Band gaps of crystals that contain copper, calculated values

Using VASP at the TPSSh level, I obtained the band gaps of 9 crystals that contain copper, as listed below. I took the crystal structures from earlier relaxations with r2SCAN. I did not calculate the mean atomic mass. It is fixed by the chemical formula alone.

| crystal | structure | mean atomic mass (u) | band gap (eV) |
|---|---|---|---|
| ZnCu2GeSe4 | I-42m | 72.62 | 0.53 |
| CaCu2GeSe4 | I-42m | 69.46 | 1.47 |
| Ta2CuO6 | P-42_1m | 57.94 | 1.58 |
| CuTeCN | P6_3mc | 54.29 | 2.17 |
| GaIn2Cu3O6 | C2/m | 48.83 | 1.31 |
| AlIn2Cu3O6 | C2/m | 45.27 | 1.60 |
| CuSeCN | P6_3mc | 42.13 | 2.88 |
| CuCSN | P6_3mc | 30.41 | 2.86 |
| CuCNO | P6_3mc | 26.39 | 2.52 |

The band gap is largest for CuSeCN, with 2.88 eV, and smallest for ZnCu2GeSe4, with 0.53 eV. In most cases, the crystal with the higher mean atomic mass has the smaller band gap. The tendency does not hold for Ta2CuO6 and GaIn2Cu3O6: although the mean atomic mass of Ta2CuO6 (57.94 u) is higher than that of GaIn2Cu3O6 (48.83 u), the band gap of Ta2CuO6 (1.58 eV) is larger than that of GaIn2Cu3O6 (1.31 eV). Likewise, CuSeCN has a higher mean atomic mass than CuCNO (42.13 u against 26.39 u), but I find its band gap to be larger: 2.88 eV against 2.52 eV. I average the band gap separately: 2.61 eV for the 4 crystals that contain carbon, and 1.30 eV for the rest.